### Crystals of space group Pmc2_1: density of states near the Fermi level, density and mean nearest-neighbour distance

This brief covers 13 crystals of space group Pmc2_1. The density of states near the Fermi level, density and mean nearest-neighbour distance in the table come from my PBEsol calculations in Quantum ESPRESSO. I took the mean atomic mass from the formula, not from the calculations.

| crystal | DOS within 0.2 eV of the Fermi level (states/eV per atom) | density (g/cm³) | mean atomic mass (u) | mean nearest-neighbour distance (Å) |
|---|---|---|---|---|
| Mn2AsP | 0.52 | 7.1 | 53.9 | 2.28 |
| NiPtSi2 | 0.23 | 9.7 | 77.5 | 2.32 |
| CoAgSi2 | 0.37 | 6.7 | 55.7 | 2.32 |
| NiIrSi2 | 0.34 | 9.8 | 76.8 | 2.32 |
| TiVS2 | 0.60 | 4.9 | 40.7 | 2.34 |
| NiPtSiGe | 0.25 | 10.5 | 88.6 | 2.34 |
| TiIrSi2 | 0.61 | 8.8 | 74.1 | 2.39 |
| NiPtGe2 | 0.28 | 11.4 | 99.8 | 2.39 |
| PtIrSi2 | 0.15 | 12.7 | 110.9 | 2.40 |
| PdPtSi2 | 0.24 | 10.1 | 89.4 | 2.42 |
| ScVSi2 | 0.35 | 4.2 | 38.0 | 2.47 |
| ZrRuSi2 | 0.47 | 6.6 | 62.1 | 2.49 |
| ZrHfSi2 | 0.24 | 8.0 | 81.5 | 2.58 |

- For mean nearest-neighbour distance, the range runs from 2.28 Å for Mn2AsP up to 2.58 Å for ZrHfSi2.
- Across this table, knowing the mean nearest-neighbour distance says little about the mean atomic mass.
- I note that TiIrSi2 and PtIrSi2 are close in mean nearest-neighbour distance, 2.39 Å versus 2.40 Å, yet far apart in mean atomic mass, 74.1 u versus 110.9 u.